Crystals of space group F-43m: volume per atom and density

Calculations with PBEsol in VASP 6.6.1 gave the volume per atom and density listed here for 8 crystals of space group F-43m. Unlike the other columns, the mean atomic mass follows directly from each formula.

| crystal | volume per atom (Å³) | mean atomic mass (u) | density (g/cm³) |
|---|---|---|---|
| PtGe15 | 22.6 | 80.3 | 5.89 |
| Ge15Sn | 23.5 | 75.5 | 5.33 |
| AlGa7As8 | 22.7 | 69.7 | 5.09 |
| Al7InAs8 | 23.5 | 56.4 | 3.98 |
| SrEuMgWO6 | 12.3 | 54.4 | 7.35 |
| KCaHfSbO6 | 12.9 | 47.5 | 6.10 |
| Si15Ge | 20.2 | 30.9 | 2.54 |
| NaInH4 | 9.7 | 23.6 | 4.04 |

The mean atomic mass and the volume per atom tend to rise together: a higher mean atomic mass usually goes with a larger volume per atom. PtGe15 departs from this pattern relative to Al7InAs8. Its mean atomic mass is higher, 80.3 u against 56.4 u, while its volume per atom is smaller, 22.6 Å³ against 23.5 Å³. Splitting the table gives a mean volume per atom of 22.1 Å³ for the 3 crystals that contain germanium and 16.2 Å³ for all others.